## Computed maximum shift of a host atom and maximum gap near the Fermi level of point defects in crystals that contain sulfur

The table below lists the maximum shift of a host atom and maximum gap near the Fermi level of 13 point defects in crystals that contain sulfur. All values were calculated with r2SCAN+D3(BJ) in VASP.

```
crystal,crystal structure,defect,max. shift of a host atom (Å),max. gap near the Fermi level (eV)
HfSeS,P3m1,"S interstitial, cell of 46 atoms",1.056,0.7
HfS2,CdI2 type,"Hf vacancy, cell of 26 atoms",0.975,1.5
Zr2HfS6,P-3m1,"O interstitial, cell of 37 atoms",0.919,0.9
SiS2,Ibam,"S-on-Si antisite, cell of 36 atoms",0.722,2.3
W2Mo2TeS7,P3m1,"W vacancy (site 1 of 2), cell of 35 atoms",0.323,0.5
ZrHf2Se2S4,C2/m,"Zr interstitial, cell of 28 atoms",0.123,0.5
WMo3Se2S6,Pmm2,"S-on-Mo antisite (next to 2 S and 4 Se), cell of 24 atoms",0.121,0.4
GaInS2,P-6m2,"Li interstitial, cell of 33 atoms",0.087,1.5
HfSnS4,P-3m1,"S-on-Sn antisite, cell of 24 atoms",0.085,1.4
W4SeS7,Cm,"S vacancy (site 5 of 7), cell of 23 atoms",0.056,0.6
W2Se3S,P-6m2,"Se-on-S antisite, cell of 36 atoms",0.050,0.8
WMoS4,Pmma,"S vacancy (next to 1 Mo and 2 W), cell of 23 atoms",0.045,0.4
Mo2Se3S,P3m1,"Se-on-S antisite, cell of 24 atoms",0.029,0.9
```

Taken as a group, the 5 crystals that contain tungsten reach a mean maximum gap near the Fermi level of 0.5 eV. The mean for the rest of the table is 1.2 eV. The values given here reveal no systematic dependence of the maximum gap near the Fermi level on the maximum shift of a host atom.